### Summary of net spin moment per atom, elastic constant C12 and elastic constant C13 for crystals of space group R-3m

The table below gives the calculated net spin moment per atom, elastic constant C12 and elastic constant C13 of 6 crystals of space group R-3m, obtained with PBE in the unnamed code.

```
crystal,net moment per atom (μB),C12 (GPa),C13 (GPa)
InFe2Co4Sb,1.4,116,98.5
Li2Mn3CdO8,0.6,73,30.6
Ni3Ru,0.3,156,122.4
MnO,0.0,129,101.8
FeO,0.0,114,158.2
CoO,0.0,113,172.8
```

Crystals with a higher elastic constant C13 tend to have a smaller net spin moment per atom. One exception is InFe2Co4Sb, whose elastic constant C13 of 98.5 GPa is higher than the 30.6 GPa of Li2Mn3CdO8, whilst its net spin moment per atom, 1.4 μB, is larger than 0.6 μB.